### Crystals of space group Cmmm, calculated maximum atomic spin moment and volume per atom

The table lists maximum atomic spin moment and volume per atom for 9 crystals of space group Cmmm, calculated with r2SCAN in the unnamed plane-wave code. The mean atomic mass is not a calculated result. It follows from the formula.

| crystal | max. spin moment of an atom (μB) | volume per atom (Å³) | mean atomic mass (u) |
|---|---|---|---|
| SrCu3O4 | 0.57 | 13.277 | 42.8 |
| VSnO4 | 0.88 | 10.923 | 38.9 |
| Zr2VWO8 | 1.94 | 12.043 | 45.4 |
| FeNi6Pt | 3.16 | 11.373 | 75.4 |
| Ti2VWO8 | 1.69 | 10.659 | 38.2 |
| FeCoPt2 | 3.35 | 13.649 | 126.2 |
| Hf2VWO8 | 1.93 | 11.875 | 60.0 |
| BaCo2O3 | 0.97 | 14.704 | 50.5 |
| HfTi2MoO8 | 0.98 | 11.170 | 41.5 |

Crystals with a larger maximum atomic spin moment mostly have a higher mean atomic mass as well. Compare Ti2VWO8 with SrCu3O4. With 1.69 μB, Ti2VWO8 has the larger maximum atomic spin moment (against 0.57 μB), yet its mean atomic mass of 38.2 u is lower than the 42.8 u of SrCu3O4. The largest maximum atomic spin moment belongs to FeCoPt2 (3.35 μB), the smallest to SrCu3O4 (0.57 μB).